Here are 9 crystals that contain niobium together with their elastic constant C44, elastic constant C13 and transverse speed of sound. These values are calculated, not measured: the method is PET-OMAD-S, and the program is UPET 0.3.1.

```
crystal      structure  C44 (GPa)  C13 (GPa)  transverse speed of sound (km/s)
ZrNbB4          P6/mmm      229.6      141.9                               5.5
Nb6C5N           P-31m      115.4      155.7                               4.3
Nb5Al2C3          R-3m      133.2      119.9                               4.1
NbVPC              R3m      104.8      173.6                               3.8
NbGe2           P6_222      100.8       87.4                               3.5
Hf3Ta2Nb2N7        R3m      206.7      227.4                               3.3
NbMo3           P4/mmm       63.9      152.5                               2.8
Nb2C             P-3m1       36.8      117.2                               2.8
NbRuCN           P-6m2       37.6      168.4                               2.6
```

Now compare elastic constant C44 with transverse speed of sound. On the whole, the crystals with a higher elastic constant C44 are also the ones whose transverse speed of sound is higher. A departure from this is found for Hf3Ta2Nb2N7 and Nb6C5N. Although the elastic constant C44 of Hf3Ta2Nb2N7 is higher (206.7 GPa versus 115.4 GPa), its transverse speed of sound is lower (3.3 km/s versus 4.3 km/s). Of all the crystals listed, ZrNbB4 has the highest transverse speed of sound, 5.5 km/s, while NbRuCN has the lowest, 2.6 km/s.